## Calculated elastic constant C44 and shear modulus of crystals that contain sodium

We report calculated elastic constant C44 and shear modulus for 9 crystals that contain sodium. Calculations used SevenNet-l3i5 in SevenNet 0.13.0.

```
crystal             C44 (GPa)  shear modulus (GPa)
NaLaTa2O6 (P4/mmm)      31.08                 58.4
NaLaIrO4 (I4mm)         27.21                 41.2
NaLaTi2O6 (P4/mmm)      76.68                 86.3
Na2TaNbO6 (Fm-3m)       66.56                 98.2
NaCuAs (P6_3/mmc)       14.41                 17.5
Na2TaNbO6 (P4/mmm)      66.80                 98.7
NaNdMgHg (F-43m)        11.50                  3.9
Na3Ta2NbO9 (P-3m1)     138.17                 99.8
Na2NbZnO4 (P-6m2)       24.16                 15.4
```

Na3Ta2NbO9 has the highest elastic constant C44 in the table (138.17 GPa), and NaNdMgHg has the lowest elastic constant C44 (11.50 GPa). A higher elastic constant C44 is mostly accompanied by a higher shear modulus. NaLaTi2O6 deviates from this trend: its elastic constant C44 (76.68 GPa) exceeds that of Na2TaNbO6 (Fm-3m) (66.56 GPa), yet its shear modulus (86.3 GPa) is lower than that of Na2TaNbO6 (Fm-3m) (98.2 GPa). The elastic constant C44 averages 75.65 GPa over the 4 entries that contain tantalum and 30.79 GPa over all other entries.